Crystals of space group Pmn2_1 that contain phosphorus: lattice parameter a and lattice parameter b

This table holds lattice parameter a and lattice parameter b for 7 crystals of space group Pmn2_1 that contain phosphorus. The calculations used SevenNet-l3i5 as implemented in SevenNet.

```
crystal    a (Å)  b (Å)
GaAlP2     3.886  7.777
Ga2SbP     4.100  7.183
Ni2PI      3.326  7.026
Nb2MnCrP2  3.534  6.221
MnCo2WP2   3.614  5.820
MnFeCo2P2  3.506  5.757
Co2AsP     3.287  5.362
```

A larger lattice parameter a tends to go with a larger lattice parameter b. Not all crystals follow this. MnCo2WP2 has a larger lattice parameter a than Ni2PI, 3.614 Å against 3.326 Å. Its lattice parameter b, 5.820 Å, is still smaller than the 7.026 Å of Ni2PI.